The table gives calculated values of the volume per atom and density for 9 crystals of space group Cmmm. The calculations were done in VASP 6.6.1 with LDA. The column with the mean atomic mass follows from the formula alone and is not a calculated result.

| crystal | volume per atom (Å³) | density (g/cm³) | mean atomic mass (u) |
|---|---|---|---|
| CaYAl8 | 19.520 | 2.9 | 34.5 |
| Nb2S5 | 23.393 | 3.5 | 49.4 |
| Co3IrSi8 | 12.983 | 6.3 | 49.5 |
| ZrNb | 19.027 | 8.0 | 92.1 |
| In3Ni2Ag | 17.780 | 8.9 | 95.0 |
| Mn2FeNi3 | 10.075 | 9.4 | 57.0 |
| In3Ni2Au | 17.862 | 10.2 | 109.8 |
| ZrW | 17.553 | 13.0 | 137.5 |
| ZrV2W3 | 15.199 | 13.6 | 124.1 |

On the whole, the mean atomic mass tends to be higher where the density is higher. Mn2FeNi3 departs from this tendency: its density is higher than that of ZrNb (9.4 g/cm³ against 8.0 g/cm³), yet its mean atomic mass is lower (57.0 u against 92.1 u).

ZrNb is less dense than Mn2FeNi3 even though its atoms are heavier on average. This follows from the extra room its atoms take up, 19.027 Å³ per atom against 10.075 Å³, since density is mean atomic mass over volume per atom. Of the crystals in the table, ZrV2W3 has the highest density, at 13.6 g/cm³, and CaYAl8 has the lowest density, at 2.9 g/cm³. Volumes calculated with LDA tend to be slightly smaller than measured, which makes the densities slightly too high.